The table lists 12 crystals of three elements together with their volume per atom and density, as calculated with CHGNet 0.3.0 in the chgnet package. The mean atomic mass needs no calculation, since the formula fixes it.

| crystal | volume per atom (Å³) | density (g/cm³) | mean atomic mass (u) |
|---|---|---|---|
| Fe2Co3Ni3 (Pmmm) | 10.96 | 8.797 | 58.07 |
| Hf3SiO8 (C2/m) | 11.41 | 8.385 | 57.63 |
| Hf3VO8 (C2/m) | 12.09 | 8.176 | 59.53 |
| WMo3Si8 (Immm) | 13.62 | 7.074 | 58.03 |
| BaTiO3 (Amm2) | 13.58 | 5.701 | 46.64 |
| In4Sb3As (P-43m) | 34.62 | 5.393 | 112.44 |
| ZnCu2O4 (I4_1/amd) | 11.43 | 5.322 | 36.64 |
| FeNi2S4 (spinel) | 14.73 | 4.856 | 43.07 |
| KSbO3 (R-3) | 16.08 | 4.313 | 41.77 |
| Sr3CaSe4 (Pm-3m) | 30.41 | 4.224 | 77.35 |
| Na4AgCl5 (Immm) | 22.71 | 2.757 | 37.71 |
| CaMg9Co2 (P6/mmm) | 21.94 | 2.376 | 31.39 |

None of the other crystals reaches the volume per atom of In4Sb3As, which is 34.62 Å³, and none goes below that of Fe2Co3Ni3, which is 10.96 Å³. As a rough rule here, the larger the volume per atom, the lower the density.

WMo3Si8 and ZnCu2O4 go against this. The volume per atom of WMo3Si8 is larger (13.62 Å³ versus 11.43 Å³), but its density, 7.074 g/cm³, is higher than the 5.322 g/cm³ of ZnCu2O4. Why is WMo3Si8 denser than ZnCu2O4 when it has more volume per atom? Its atoms are heavier, at 58.03 u on average compared with 36.64 u. Density is mean atomic mass over volume per atom, so the heavier atoms settle the matter. Likewise, In4Sb3As has a larger volume per atom than KSbO3 (34.62 Å³ and 16.08 Å³), while its density is higher, with 5.393 g/cm³ for In4Sb3As and 4.313 g/cm³ for KSbO3. In In4Sb3As the atoms have more room than in KSbO3, but they are also heavier on average, 112.44 u versus 41.77 u. Because density is mass divided by volume, this heavier mass is what makes In4Sb3As the denser one.